Calculated with MACE-MPA-0 in MACE: volume per atom and formation energy for 13 crystals of space group P3m1 that contain lead. The mean atomic mass is fixed by the formula and is not a result of the runs.

| crystal | volume per atom (Å³) | formation energy (eV/atom) | mean atomic mass (u) |
|---|---|---|---|
| Si5Ge6Pb | 23.3 | 0.1018 | 65.3 |
| ZrHfTiPb3O9 | 14.3 | −2.5859 | 72.2 |
| Zn5PbSe6 | 26.0 | −0.6497 | 84.0 |
| Si2Pb | 26.9 | 0.3542 | 87.8 |
| Zn2Pb2SeS3 | 28.0 | −0.5281 | 90.0 |
| Mg2Pb4SeS5 | 32.1 | −0.6847 | 93.1 |
| Cd2Pb2SeS3 | 31.4 | −0.4983 | 101.8 |
| Cd5PbSe6 | 31.8 | −0.5911 | 103.6 |
| FePb2TeSe2 | 26.6 | −0.2472 | 126.0 |
| CdPbTeSe | 38.0 | −0.4069 | 131.5 |
| SiGe2Pb3 | 31.3 | 0.3185 | 132.5 |
| Hg5PbSe6 | 32.6 | −0.2378 | 140.3 |
| CdPbTe2 | 42.5 | −0.3528 | 143.7 |

Crystals with a larger volume per atom mostly have a higher mean atomic mass, with some exceptions. Mg2Pb4SeS5 and FePb2TeSe2 go against this: Mg2Pb4SeS5 has the larger volume per atom (32.1 Å³ against 26.6 Å³) but the lower mean atomic mass (93.1 u against 126.0 u). Down the group, volume per atom rises at each step: Zn5PbSe6 26.0 Å³, Cd5PbSe6 31.8 Å³, Hg5PbSe6 32.6 Å³. The largest volume per atom belongs to CdPbTe2 (42.5 Å³), the smallest volume per atom to ZrHfTiPb3O9 (14.3 Å³).